## Properties of point defects in crystals that contain zinc: maximum shift of a host atom and gap between filled and empty levels

The table lists the maximum shift of a host atom and gap between filled and empty levels of 15 point defects in crystals that contain zinc, as calculated with PBEsol in the unnamed plane-wave code.

| crystal | crystal structure | defect | max. shift of a host atom (Å) | gap between filled and empty levels (eV) |
|---|---|---|---|---|
| ZnGeO3 | R-3 | Zn-on-Ge antisite, cell of 40 atoms | 0.1 | 0.201 |
| Mg3Zn2S5 | I4/mmm | S vacancy (next to 5 Mg and 1 Zn), cell of 49 atoms | 0.2 | 0.116 |
| Zn3CdHg3Te7 | R3m | Hg-on-Zn antisite (site 2 of 3), cell of 42 atoms | 0.2 | 0.000 |
| Zn2CdHg2Te5 | Imm2 | Hg interstitial, cell of 31 atoms | 0.2 | 0.000 |
| ZnCdTe2 | P-4m2 | Zn vacancy, cell of 31 atoms | 0.2 | 0.000 |
| Mg2ZnCdO4 | Pm | O vacancy (next to 3 Mg and 1 Zn), +0.8% biaxial strain in the (001) plane, cell of 31 atoms | 0.2 | 1.376 |
| Zn3TeO6 | R3 | Zn vacancy (site 1 of 3), cell of 39 atoms | 0.2 | 0.000 |
| Zn3Cd2Te2S3 | R3m | Zn vacancy (site 2 of 3), cell of 29 atoms | 0.3 | 0.000 |
| KLaZnH6 | P3m1 | Zn vacancy, cell of 53 atoms | 0.3 | 0.000 |
| Zn5Cd5Te8S2 | Cm | Zn vacancy (site 5 of 5), cell of 39 atoms | 0.4 | 0.000 |
| Zn2CdS3 | I-4m2 | S vacancy (next to 4 Zn), cell of 29 atoms | 0.5 | 1.869 |
| SrZnSbF | P4/nmm | Zn interstitial, cell of 33 atoms | 0.6 | 0.000 |
| Zn3Cd3Te4Se2 | P3m1 | Te interstitial, cell of 37 atoms | 0.8 | 0.401 |
| Zn3Hg2S5 | R3m | H interstitial, cell of 31 atoms | 0.9 | 0.000 |
| ZnTe | zinc blende | Te vacancy, cell of 31 atoms | 1.1 | 1.516 |

Of the listed crystals, the Te vacancy in ZnTe has the largest maximum shift of a host atom, at 1.1 Å, and the Zn-on-Ge antisite in ZnGeO3 the smallest, at 0.1 Å. The maximum shift of a host atom and the gap between filled and empty levels do not appear to be related in any clear way here.